The table below lists the density, formation energy, volume per atom and density of states near the Fermi level of 9 crystals of space group P-3m1 that contain sulfur. I calculated all values with rVV10 in the unnamed plane-wave code.

```
crystal    density (g/cm³)  formation energy (eV/atom)  volume per atom (Å³)  DOS within 0.2 eV of the Fermi level (states/eV per atom)
ReSnSe2S2             6.49                     -0.1938                22.477                                                       0.55
WSnSe2S2              6.44                     -0.3102                22.535                                                       0.31
TaSnSe2S2             6.23                     -0.5954                23.179                                                       0.41
WSn2S6                5.17                     -0.4617                21.913                                                       0.21
In2Ge2S5              4.34                     -0.5192                22.759                                                       0.22
NbSn2S6               4.31                     -0.6772                22.352                                                       0.30
Ga2Ge2S5              4.08                     -0.5069                20.142                                                       0.08
Ga2CuS4               3.85                     -0.6044                20.425                                                       0.39
Al2Ge2S5              3.36                     -0.7687                19.715                                                       0.02
```

The highest density in the table belongs to ReSnSe2S2, at 6.49 g/cm³, and the lowest to Al2Ge2S5, at 3.36 g/cm³. Crystals with a higher density mostly turn out to have a higher formation energy as well. TaSnSe2S2 and Ga2Ge2S5 break the pattern. With 6.23 g/cm³, TaSnSe2S2 has the higher density (against 4.08 g/cm³ for Ga2Ge2S5), while its formation energy of -0.5954 eV/atom is lower than the -0.5069 eV/atom of Ga2Ge2S5. Consider Al2Ge2S5 3.36 g/cm³, Ga2Ge2S5 4.08 g/cm³, In2Ge2S5 4.34 g/cm³. Each step swaps one element for the next one down its group, and each step brings a rise in density. Averaging the density gives 6.39 g/cm³ for the 3 crystals that contain selenium and 4.18 g/cm³ for all the others.